Below are density of states near the Fermi level, maximum atomic spin moment and work function of 8 sheets that contain sulfur. None of the values is measured. They were computed in GPAW with PBE+D3(BJ).

```
crystal                   form  DOS within 0.2 eV of the Fermi level (states/eV per atom)  max. spin moment of an atom (μB)  work function (eV)
VS2      turned 180°, S over V                                                        0.3                             0.796                 6.0
NbVS4             single layer                                                        0.5                             0.957                 5.9
NbVSnS6               2 layers                                                        0.4                             0.897                 5.8
TaVSnS6           single layer                                                        0.6                             1.255                 5.6
VCrS4             single layer                                                        0.6                             1.846                 5.5
NiPSeS2               2 layers                                                        0.4                             1.182                 5.1
Cr2SeS2    parallel, S over Cr                                                        0.7                             2.160                 5.0
TiPS3                 2 layers                                                        0.5                             0.458                 4.2
```

The trend is positive. A higher density of states near the Fermi level usually comes with a larger maximum atomic spin moment. Compare TiPS3 with NbVSnS6. The density of states near the Fermi level of TiPS3 is higher, at 0.5 states/eV per atom against 0.4 states/eV per atom. The maximum atomic spin moment of TiPS3 is smaller, at 0.458 μB against 0.897 μB. This breaks the trend.